### Maximum atomic spin moment, formation energy and band gap on the k-point mesh, calculated for crystals of space group C2/m that contain oxygen

This brief covers 10 crystals of space group C2/m that contain oxygen. Their maximum atomic spin moment, formation energy and band gap on the k-point mesh were calculated with PBE+U, run in VASP. Zero stands for any gap under 0.1 eV.

\begin{tabular}{lrrr}
\hline
crystal & max. spin moment of an atom (μB) & formation energy (eV/atom) & gap on the k-point mesh (eV) \\
\hline
Ti2Ni2O7 & 2.1 & -2.15 & 1.33 \\
V3CoAg4O8 & 2.7 & -1.59 & 0.65 \\
Rb2CoSe2O6 & 2.7 & -1.60 & 3.12 \\
Li3TiCr3O8 & 2.9 & -2.60 & 2.51 \\
Cr2NiAg3O6 & 2.9 & -1.41 & 0.00 \\
CrAgS2O8 & 2.9 & -1.79 & 1.91 \\
Na3Cr2BiO6 & 3.0 & -2.00 & 1.52 \\
FeCo4SbO8 & 4.3 & -1.57 & 0.89 \\
Na4InFe3O8 & 4.3 & -1.84 & 2.25 \\
VMn3Cu4O8 & 4.5 & -1.48 & 0.00 \\
\hline
\end{tabular}

The band gap on the k-point mesh and the formation energy broadly run in opposite directions: crystals with a larger band gap on the k-point mesh generally have a lower formation energy. Compare Rb2CoSe2O6 with Ti2Ni2O7: the band gap on the k-point mesh is 3.12 eV against 1.33 eV, so larger for Rb2CoSe2O6, while the formation energy of Rb2CoSe2O6 is higher, -1.60 eV/atom against -2.15 eV/atom. Cr2NiAg3O6 has the highest formation energy (-1.41 eV/atom), while Li3TiCr3O8 has the lowest formation energy (-2.60 eV/atom).